## Effective hole mass and longitudinal speed of sound for a set of crystals of three elements

Listed are 21 crystals of three elements together with their effective hole mass and longitudinal speed of sound. The values were calculated in Quantum ESPRESSO 7.5 with PBEsol.

```
crystal          structure  hole mass (mₑ)  longitudinal speed of sound (km/s)
Zn2TeSe               P3m1           0.203                                 4.0
Cd3SeS2              I-4m2           0.225                                 4.0
Al3As2P              I-4m2           0.266                                 6.4
Zn3SeS2              I-4m2           0.320                                 5.1
ZrSnO3    cubic perovskite           0.378                                 6.7
Al3As2N             Cmc2_1           0.490                                 6.6
HfNiGe        half-Heusler           0.515                                 5.2
KLiTe             P6_3/mmc           0.540                                 3.5
KAg3Cl4              Pm-3m           0.765                                 3.5
RbAg3Cl4             Pm-3m           0.819                                 3.3
Na3LiBr4             Pm-3m           0.927                                 3.5
BaBrF               P4/nmm           1.050                                 3.6
TiNiSi        half-Heusler           1.139                                 7.5
Li2SnO3             Cmc2_1           1.281                                 4.8
AgPN2                I-42d           1.302                                 7.0
LiGaO2            I4_1/amd           1.399                                 7.1
SrClF               P4/nmm           1.430                                 4.7
Cs3LiF4              Pm-3m           1.550                                 3.2
Rb2HgO2             I4/mmm           2.131                                 2.8
Rb2MoO4             spinel           2.911                                 4.0
Sc2AlN3              I-4m2           4.244                                 8.3
```

The longitudinal speed of sound does not appear to follow the effective hole mass in any systematic way for the crystals listed here. With 8.3 km/s, Sc2AlN3 shows the highest longitudinal speed of sound of the set, while Rb2HgO2, with 2.8 km/s, shows the lowest.